Calculated maximum atomic spin moment and density of states near the Fermi level for crystals of three elements

Listed are 17 crystals of three elements with their maximum atomic spin moment and density of states near the Fermi level, as calculated with r2SCAN in VASP 6.6.1. The calculations use structures relaxed with PBEsol.

| crystal | max. spin moment of an atom (μB) | DOS within 0.2 eV of the Fermi level (states/eV per atom) |
|---|---|---|
| BaVS3 (P6_3/mmc) | 1.101 | 0.58 |
| Fe4CoNi (Pm) | 2.773 | 0.60 |
| TaCrN2 (I4mm) | 2.475 | 0.47 |
| BaMnS3 (P6_3/mmc) | 2.985 | 0.07 |
| SrCoO3 (cubic perovskite) | 2.116 | 0.59 |
| Mn3GaN (Pm-3m) | 2.866 | 0.69 |
| GdFe2Ge2 (I4/mmm) | 6.847 | 0.69 |
| Mn2BiAs (P-6m2) | 3.568 | 0.49 |
| Fe6NiGe (P4/mmm) | 2.632 | 0.67 |
| TmNiSb (half-Heusler) | 1.657 | 2.83 |
| GaFe3B (Pm-3m) | 2.182 | 0.81 |
| Co5NiRu2 (P4/mmm) | 1.910 | 1.07 |
| NbCrN2 (P4/mmm) | 2.851 | 0.43 |
| MnOsSn (P6_3/mmc) | 3.743 | 0.53 |
| SrMn2Sb2 (P-3m1) | 4.023 | 0.57 |
| TiVO4 (I-4m2) | 1.032 | 0.50 |
| Fe3CoNi2 (P3m1) | 2.897 | 0.71 |

- TmNiSb has the highest density of states near the Fermi level in the table, 2.83 states/eV per atom. The lowest density of states near the Fermi level, 0.07 states/eV per atom, belongs to BaMnS3.
- The density of states near the Fermi level varies without clear regard to the maximum atomic spin moment.
- Separating the 5 crystals that contain nickel gives a mean density of states near the Fermi level of 1.18 states/eV per atom for them and 0.54 states/eV per atom for the rest.